Calculated values of work function, mean nearest-neighbour distance, surface energy and density of states near the Fermi level are given for 7 films that contain zirconium. The calculations used r2SCAN in VASP.

```json
[
  {"crystal": "ZrAl3(100)", "crystal structure": "I4/mmm", "film": "10.0 Å", "work function (eV)": 4.34, "mean nearest-neighbour distance (Å)": 2.821, "surface energy (J/m²)": 1.816, "DOS within 0.2 eV of the Fermi level (states/eV per atom)": 0.375},
  {"crystal": "Zr2TaC3(10-10)", "crystal structure": "P-3m1", "film": "5.6 Å", "work function (eV)": 3.50, "mean nearest-neighbour distance (Å)": 2.110, "surface energy (J/m²)": 3.419, "DOS within 0.2 eV of the Fermi level (states/eV per atom)": 0.318},
  {"crystal": "Zr2CN(11-20)", "crystal structure": "R-3m", "film": "9.8 Å", "work function (eV)": 2.96, "mean nearest-neighbour distance (Å)": 2.226, "surface energy (J/m²)": 3.190, "DOS within 0.2 eV of the Fermi level (states/eV per atom)": 0.394},
  {"crystal": "Zr3Al(0001)", "crystal structure": "P6_3/mmc", "film": "7.5 Å", "work function (eV)": 3.92, "mean nearest-neighbour distance (Å)": 2.993, "surface energy (J/m²)": 1.839, "DOS within 0.2 eV of the Fermi level (states/eV per atom)": 1.636},
  {"crystal": "ZrTiSi3Ge(100)", "crystal structure": "C2", "film": "4.3 Å", "work function (eV)": 4.01, "mean nearest-neighbour distance (Å)": 2.484, "surface energy (J/m²)": 1.371, "DOS within 0.2 eV of the Fermi level (states/eV per atom)": 0.402},
  {"crystal": "ZrTiN2(11-20)", "crystal structure": "P-6m2", "film": "6.1 Å", "work function (eV)": 3.58, "mean nearest-neighbour distance (Å)": 2.039, "surface energy (J/m²)": 2.481, "DOS within 0.2 eV of the Fermi level (states/eV per atom)": 0.445},
  {"crystal": "ZrTi2(11-20)", "crystal structure": "P-6m2", "film": "7.0 Å", "work function (eV)": 4.25, "mean nearest-neighbour distance (Å)": 2.761, "surface energy (J/m²)": 2.099, "DOS within 0.2 eV of the Fermi level (states/eV per atom)": 1.761}
]
```

On the whole, the work function falls as the surface energy rises. Compare ZrAl3(100) with ZrTiSi3Ge(100): the surface energy is 1.816 J/m² against 1.371 J/m², so higher for ZrAl3(100), while the work function of ZrAl3(100) is larger, 4.34 eV against 4.01 eV. ZrAl3(100) has the largest work function (4.34 eV), while Zr2CN(11-20) has the smallest work function (2.96 eV).